Below are 12 crystals of space group P-4m2. Their minimum optical phonon frequency and formation energy come from calculations with PBE in CP2K. The mean atomic mass is fixed by the formula. The calculations do not change it.

```
crystal   min. optical phonon at Γ (cm⁻¹)  mean atomic mass (u)  formation energy (eV/atom)
Ge3C                                100.9                    57                        0.55
LuTaO4                             -162.0                    70                       -3.07
LuTaS4                             -121.1                    81                       -1.15
RbCaInP2                             41.3                    60                       -0.56
Si3C                                194.7                    24                        0.22
KLiPbN2                              69.4                    56                        0.28
HfSiC2                              220.3                    58                       -0.05
YTaO4                              -176.8                    56                       -3.10
LuTaSe4                             -77.8                   112                       -0.85
ScTaO4                             -123.7                    48                       -3.11
In2SbP                               49.6                    96                       -0.14
ZrSiC2                              224.9                    36                        0.04
```

The highest minimum optical phonon frequency belongs to ZrSiC2, with 224.9 cm⁻¹. The lowest minimum optical phonon frequency belongs to YTaO4, with -176.8 cm⁻¹. Crystals with a higher formation energy mostly have a higher minimum optical phonon frequency as well. This is a trend, not a strict rule. Compare Ge3C with ZrSiC2. The formation energy is higher for Ge3C (0.55 eV/atom) than for ZrSiC2 (0.04 eV/atom). But the minimum optical phonon frequency of Ge3C (100.9 cm⁻¹) is lower than that of ZrSiC2 (224.9 cm⁻¹). The 5 crystals that contain tantalum have a mean minimum optical phonon frequency of -132.3 cm⁻¹. For the rest, the mean is 128.7 cm⁻¹. We write imaginary phonon frequencies as negative numbers in the table. Such a frequency means that the structure is not stable in this form.